A comparison of maximum atomic spin moment and band gap on the k-point mesh in crystals that contain fluorine

For this report, 11 crystals that contain fluorine were studied. Their maximum atomic spin moment and band gap on the k-point mesh, as calculated with r2SCAN in VASP, are shown in the table. For the relaxation of the crystal structures, PBE+U was used, a different method from the one behind these values. A gap below 0.1 eV counts as zero.

\begin{tabular}{lrrr}
\hline
crystal & structure & max. spin moment of an atom (μB) & gap on the k-point mesh (eV) \\
\hline
Rb4CoCu3F12 & Amm2 & 2.8 & 0.00 \\
Na2MnCuF6 & P4mm & 4.5 & 0.00 \\
VAgF6 & P4\_2nm & 0.0 & 1.21 \\
YNiF6 & P4\_2/mcm & 2.2 & 0.57 \\
CsCrF4 & P-62m & 2.9 & 1.99 \\
Cs2Cr3CuF12 & R-3m & 3.0 & 0.00 \\
Ti2MnAgF10 & Fddd & 4.6 & 0.00 \\
Cs3VF8 & P6\_3mc & 0.0 & 1.16 \\
CsRbVF7 & Pmmn & 0.0 & 2.45 \\
Rb2VMnF8 & P2/c & 3.9 & 0.00 \\
NaCaCoF6 & C2/c & 3.2 & 0.98 \\
\hline
\end{tabular}

On the whole, the band gap on the k-point mesh tends to be smaller where the maximum atomic spin moment is larger. NaCaCoF6 departs from this tendency: its maximum atomic spin moment is larger than that of Rb4CoCu3F12 (3.2 μB against 2.8 μB), yet its band gap on the k-point mesh is larger (0.98 eV against 0.00 eV). CsCrF4 and YNiF6 also go against the tendency. Although CsCrF4 has a larger maximum atomic spin moment than YNiF6, at 2.9 μB versus 2.2 μB, the band gap on the k-point mesh of CsCrF4 is larger, with 1.99 eV against 0.57 eV for YNiF6.